The table lists the density, volume per atom and formation energy of 15 crystals that contain phosphorus, as calculated with PET-OMat-S+D3(BJ) in UPET 0.3.1.

| crystal | structure | density (g/cm³) | volume per atom (Å³) | formation energy (eV/atom) |
|---|---|---|---|---|
| In5As2P3 | R3m | 5.07 | 26.740 | −0.172 |
| In3AsP2 | Cc | 5.02 | 26.520 | −0.178 |
| InP | R-3m | 4.71 | 25.700 | −0.109 |
| GaIn2P3 | Cmc2_1 | 4.60 | 23.604 | −0.254 |
| ZrPCl | P3m1 | 3.84 | 22.735 | −1.244 |
| Al2InP3 | P3m1 | 3.31 | 21.890 | −0.424 |
| AlGa3As2P2 | Cm | 4.33 | 21.474 | −0.375 |
| Al4GaInP6 | P3m1 | 3.14 | 21.049 | −0.469 |
| Al4AsP3 | P-43m | 2.75 | 20.846 | −0.532 |
| ZnCdP2S6 | C2 | 3.48 | 20.647 | −0.516 |
| Ga2B2Sb2AsP | Pm | 5.38 | 19.713 | 0.177 |
| PSe | P-3m1 | 4.69 | 19.479 | 0.055 |
| Ga4B3P7 | Cm | 3.93 | 15.959 | −0.266 |
| AlB5P3N3 | Amm2 | 2.38 | 12.544 | −0.127 |
| B4PN3 | Imm2 | 2.27 | 10.613 | −0.535 |

Among these crystals, the formation energy of Ga2B2Sb2AsP is the highest, at 0.177 eV/atom. That of ZrPCl is the lowest, at −1.244 eV/atom. In most cases, the crystals with a higher formation energy are also those with a higher density. One exception concerns AlB5P3N3 and ZrPCl. The formation energy is higher for AlB5P3N3 (−0.127 eV/atom) than for ZrPCl (−1.244 eV/atom), while the density of AlB5P3N3, at 2.38 g/cm³, is lower than that of ZrPCl, at 3.84 g/cm³.